The table lists the ionisation energy and band gap of 8 films that contain zinc, calculated with r2SCAN+rVV10 in VASP. Geometries come from a separate, earlier relaxation with PBEsol.

<table>
<tr><th>crystal</th><th>crystal structure</th><th>film</th><th>ionisation energy (eV)</th><th>band gap (eV)</th></tr>
<tr><td>BaZnAsF(100)</td><td>P4/nmm</td><td>8.4 Å</td><td>3.8</td><td>1.343</td></tr>
<tr><td>MgZnO2(11-20)</td><td>–</td><td>8 Å, Mg at the surface</td><td>4.9</td><td>1.358</td></tr>
<tr><td>ZnSnSb2(110)</td><td>I-42d</td><td>4.4 Å</td><td>5.0</td><td>0.633</td></tr>
<tr><td>Mg3Zn5Sn2O10(11-20)</td><td>–</td><td>8 Å, Sn at the surface</td><td>5.6</td><td>2.162</td></tr>
<tr><td>Zn2SeS(11-20)</td><td>R3m</td><td>7.8 Å</td><td>6.1</td><td>2.711</td></tr>
<tr><td>MgZn4S5(100)</td><td>I-4</td><td>12.8 Å</td><td>6.3</td><td>2.090</td></tr>
<tr><td>MgZnSe2(11-20)</td><td>P3m1</td><td>8.2 Å</td><td>6.4</td><td>2.964</td></tr>
<tr><td>MgZn2S3(11-20)</td><td>R3m</td><td>7.7 Å</td><td>6.5</td><td>3.403</td></tr>
</table>

MgZn2S3(11-20) has the highest ionisation energy in the table, at 6.5 eV, and BaZnAsF(100) the lowest, at 3.8 eV. Crystals with a higher ionisation energy tend to have a larger band gap as well. ZnSnSb2(110) is an exception: its ionisation energy is higher than that of BaZnAsF(100) (5.0 eV against 3.8 eV), yet its band gap is smaller (0.633 eV against 1.343 eV).